I calculated the mean nearest-neighbour distances for 16 crystals of four elements with LDA, using SIESTA 5.4.2, and list the results below. The mean atomic mass needs no calculation. I derived it from the formula of each crystal.

| crystal | structure | mean atomic mass (u) | mean nearest-neighbour distance (Å) |
|---|---|---|---|
| MgZnGe4O10 | Amm2 | 34 | 1.871 |
| KScNb2O6 | I-42m | 37 | 2.086 |
| Al2GaInN4 | P2/m | 37 | 2.074 |
| Mg2Zn3TeS4 | R3m | 50 | 2.364 |
| SrMo2PbO8 | I-4 | 51 | 1.906 |
| CoNiPtSi6 | Imm2 | 53 | 2.316 |
| SnGeSiC | Cm | 58 | 2.073 |
| ZrHfSn2O6 | P4/mmm | 60 | 2.204 |
| Nb2SnPbO6 | P4/mmm | 61 | 2.170 |
| MgIn4CdS8 | F-43m | 61 | 2.518 |
| Mg2SnPBr3 | P4/mmm | 63 | 2.772 |
| MgZnHgS3 | P3m1 | 64 | 2.395 |
| Ga4In4As3P5 | Cm | 70 | 2.428 |
| Ti4Al2BiSb | Pmm2 | 72 | 2.806 |
| NiPd2PtSi4 | Pm | 72 | 2.356 |
| AlGaIn2Sb4 | Cm | 102 | 2.683 |

Where the mean nearest-neighbour distance is larger, the mean atomic mass tends to be higher too. Mg2Zn3TeS4 goes against this. Its mean nearest-neighbour distance is larger than that of Nb2SnPbO6 (2.364 Å against 2.170 Å), yet its mean atomic mass is lower (50 u against 61 u).